The table below lists 10 crystals of space group Fm-3m that contain sulfur together with their formation energy, lattice parameter a and density of states near the Fermi level, all of which were calculated with PBEsol in Quantum ESPRESSO.

| crystal | formation energy (eV/atom) | a (Å) | DOS within 0.2 eV of the Fermi level (states/eV per atom) |
|---|---|---|---|
| Ba2MgWS6 | −1.30 | 9.66 | 0.24 |
| YPb2PS6 | −0.49 | 9.53 | 0.36 |
| Cs2SBrF6 | −1.90 | 9.47 | 0.40 |
| LaYTi2S6 | −1.53 | 9.26 | 0.41 |
| ScPb2PS6 | −0.48 | 9.35 | 0.46 |
| AlPb2PS6 | −0.24 | 9.22 | 0.59 |
| Ba2NiMoS6 | −1.03 | 9.37 | 0.64 |
| CaLaNi2S6 | −0.93 | 8.95 | 0.65 |
| LaNi2PbS6 | −0.62 | 8.98 | 0.66 |
| Sr2NiMoS6 | −0.92 | 9.26 | 0.76 |

The two ends of the table in lattice parameter a are Ba2MgWS6, with 9.66 Å, and CaLaNi2S6, with 8.95 Å, the former having the largest lattice parameter a and the latter the smallest lattice parameter a. As a tendency, the crystals whose density of states near the Fermi level is higher show a smaller lattice parameter a, even if a few do not fit.

Ba2NiMoS6 and LaYTi2S6 run against this tendency. Ba2NiMoS6 has the higher density of states near the Fermi level (0.64 states/eV per atom against 0.41 states/eV per atom), while its lattice parameter a of 9.37 Å is larger than the 9.26 Å of LaYTi2S6. The 3 crystals that contain lanthanum have a mean lattice parameter a of 9.06 Å, compared with 9.41 Å for the remaining ones.